Below are the maximum atomic spin moments of 10 crystals of space group C2/m. We calculated them with r2SCAN, using GPAW. Before these calculations, each crystal structure had been relaxed with rev-vdW-DF2. One column is different: the mean atomic mass is taken from the formula, not from the calculations.

| crystal | mean atomic mass (u) | max. spin moment of an atom (μB) |
|---|---|---|
| CuCl2 | 44.82 | 0.6 |
| NiPS3 | 37.17 | 1.4 |
| Co2OF2 | 34.37 | 2.6 |
| CrPS4 | 35.20 | 2.8 |
| MnBiS3 | 72.02 | 3.0 |
| FePS3 | 36.60 | 3.3 |
| FeCl2 | 42.25 | 3.5 |
| MnPS3 | 36.42 | 4.3 |
| MnCl2 | 41.95 | 4.4 |
| MnCdCl4 | 51.52 | 4.4 |

Compare NiPS3 and FePS3. The mean atomic mass is nearly equal, 37.17 u against 36.60 u, but the maximum atomic spin moment is not: 1.4 μB for NiPS3, 3.3 μB for FePS3. Knowing the mean atomic mass of a crystal here does not help to guess its maximum atomic spin moment. 4 crystals in the table contain manganese. Their mean maximum atomic spin moment is 4.0 μB. The rest average 2.4 μB.